### Crystals of three elements compared by Debye temperature, minimum direct gap and density

The table collects calculated Debye temperature, minimum direct gap and density for 6 crystals of three elements. The method was RPBE, and the program VASP 6.6.1. Note the difference in kind: the mean atomic mass comes from the formula, not from the calculations.

```
crystal,elastic Debye temperature (K),minimum direct gap (eV),density (g/cm³),mean atomic mass (u)
Zn2TeSe (P3m1),231.0,0.493,5.1,84.3
Ga3AlAs4 (P-43m),333.3,0.458,4.6,67.0
Ga3BAs4 (P-43m),366.6,0.484,5.0,65.0
Sc2TeO2 (I4/mmm),358.6,1.647,4.9,49.9
Al3As2P (I-4m2),424.5,1.940,3.1,43.6
ScAlN2 (P4/mmm),946.9,0.812,4.0,25.0
```

On the whole, the mean atomic mass is lower where the Debye temperature is higher, though the tendency is not without exceptions. The tendency has exceptions. One is Ga3BAs4, which has a higher Debye temperature than Sc2TeO2 (366.6 K against 358.6 K) but a mean atomic mass of 65.0 u, higher than the 49.9 u of Sc2TeO2.